This table collects calculated density and mean nearest-neighbour distance for 8 crystals that contain aluminium. The calculations used PET-OMat-S and were carried out in UPET. The mean atomic mass is not a calculated result but follows directly from the formula.

\begin{tabular}{lrrr}
\hline
crystal & density (g/cm³) & mean atomic mass (u) & mean nearest-neighbour distance (Å) \\
\hline
AlB2 (P6/mmm) & 3.144 & 16 & 1.9536 \\
ScAl2BN4 (Pm) & 3.339 & 21 & 1.7504 \\
Al8Ag3Au4Pt (P1) & 9.128 & 95 & 2.6062 \\
TiAlW4 (Cmme) & 14.017 & 135 & 2.7210 \\
Al3Ga2InAs6 (P1) & 4.424 & 65 & 2.4933 \\
Al2GaInN4 (I-42m) & 5.047 & 37 & 1.9593 \\
ScAl3In2N6 (P31m) & 4.671 & 37 & 1.9627 \\
Al4Ni2IrRu (Pmm2) & 8.354 & 65 & 2.5219 \\
\hline
\end{tabular}

The mean nearest-neighbour distance mostly increases along with the mean atomic mass, with some exceptions. ScAl2BN4 is an exception to this: its mean atomic mass is higher than that of AlB2 (21 u against 16 u), yet its mean nearest-neighbour distance is smaller (1.7504 Å against 1.9536 Å). The largest and smallest values of mean nearest-neighbour distance are found for TiAlW4 (2.7210 Å) and ScAl2BN4 (1.7504 Å) respectively.